A table of crystals of four elements with their bulk modulus and shear modulus

The table below listed the bulk modulus and shear modulus of 8 crystals of four elements, all calculated with MACE-MPA-0 in MACE.

<table>
<tr><th>crystal</th><th>structure</th><th>bulk modulus (GPa)</th><th>shear modulus (GPa)</th></tr>
<tr><td>GaIn3Sb2P2</td><td>Amm2</td><td>50</td><td>21</td></tr>
<tr><td>FeRuBi2O6</td><td>R3</td><td>103</td><td>40</td></tr>
<tr><td>Mg2ZnHgO4</td><td>Imm2</td><td>122</td><td>49</td></tr>
<tr><td>Ti4Ni4Si3Ge</td><td>Pm</td><td>160</td><td>83</td></tr>
<tr><td>VW3Si4Ge4</td><td>Imm2</td><td>190</td><td>143</td></tr>
<tr><td>Zr3Hf3C2N2</td><td>R3</td><td>201</td><td>97</td></tr>
<tr><td>FeCo2WP2</td><td>Pmc2_1</td><td>215</td><td>99</td></tr>
<tr><td>Ti2Co3Pt2Ir</td><td>C2/m</td><td>241</td><td>125</td></tr>
</table>

As a rule, though not without exceptions, the crystals with the higher bulk modulus were also those with the higher shear modulus. One exception was FeCo2WP2. Its bulk modulus of 215 GPa was higher than the 190 GPa of VW3Si4Ge4, but its shear modulus of 99 GPa was lower than the 143 GPa of VW3Si4Ge4.